For 13 crystals that contain oxygen, the table gives maximum atomic spin moments as calculated with PBEsol in Quantum ESPRESSO 7.5. Unlike the other columns, the mean atomic mass comes from the formula, not from the calculations.

```
crystal	structure	mean atomic mass (u)	max. spin moment of an atom (μB)
LiMnSnO4	Pmc2_1	34.94	3.19
Mg14CoCuO16	P4/mmm	22.46	2.59
Sr2TiMnO6	P4/mmm	37.40	2.32
MgCo4O5	I-4m2	34.00	2.29
LaCrO3	R-3c	47.78	2.15
SrCaCo2O5	Pmmm	36.17	2.03
NiSb2O6	P-31m	44.25	1.61
Sr2RuPbO6	I4/m	57.95	1.26
HfNbV2O8	P2	41.77	1.15
Nb2VRuO8	Immm	38.82	0.88
BaCoO3	P6_3/mmc	48.85	0.78
La2TiGaO6	R-3	49.14	0.56
TiAlBi2O6	I4mm	58.88	0.24
```

On the whole, the crystals with a higher mean atomic mass are those with a smaller maximum atomic spin moment, with some exceptions. Compare LaCrO3 with Nb2VRuO8: LaCrO3 has the higher mean atomic mass, 47.78 u against 38.82 u, and still its maximum atomic spin moment (2.15 μB) is larger than that of Nb2VRuO8 (0.88 μB). Of the crystals in the table, LiMnSnO4 has the largest maximum atomic spin moment, 3.19 μB, and TiAlBi2O6 the smallest maximum atomic spin moment, 0.24 μB.